### Maximum shift of a host atom and density of states near the Fermi level across point defects in crystals that contain carbon

This entry collects the maximum shift of a host atom and density of states near the Fermi level of 7 point defects in crystals that contain carbon. All values come from r2SCAN calculations run in the unnamed plane-wave code.

```
crystal	crystal structure	defect	max. shift of a host atom (Å)	DOS within 0.4 eV of the Fermi level (states/eV per atom)
HfTa2NbC4	C2/m	Nb-on-Ta antisite, cell of 32 atoms	0.021	0.29
Ti4Al2WC3	R3m	Ti vacancy (site 3 of 4), cell of 39 atoms	0.080	0.45
ZrHfCN	P4/mmm	N vacancy, cell of 31 atoms	0.091	0.23
ScNbC2	R-3m	O interstitial, cell of 29 atoms	0.142	0.18
TaSi5C6	P3m1	Si-on-Ta antisite, cell of 48 atoms	0.220	0.10
Si5C3	P3m1	C-on-Si antisite (site 5 of 5), cell of 32 atoms	0.288	0.13
Si6GeC5	Pmm2	Ge-on-C antisite (site 1 of 3), cell of 48 atoms	0.407	0.07
```

At 0.407 Å, the maximum shift of a host atom of the Ge-on-C antisite in Si6GeC5 is the largest listed, whereas that of the Nb-on-Ta antisite in HfTa2NbC4, at 0.021 Å, is the smallest. Crystals with a higher density of states near the Fermi level tend to have a smaller maximum shift of a host atom, though the trend is not strict. Among the crystals that break the pattern are the Ti vacancy in Ti4Al2WC3 and the Nb-on-Ta antisite in HfTa2NbC4, where a higher density of states near the Fermi level for the Ti vacancy in Ti4Al2WC3 (0.45 states/eV per atom against 0.29 states/eV per atom) goes with a larger maximum shift of a host atom (0.080 Å against 0.021 Å). The 3 crystals that contain silicon have a mean maximum shift of a host atom of 0.305 Å, while the remaining ones average 0.083 Å.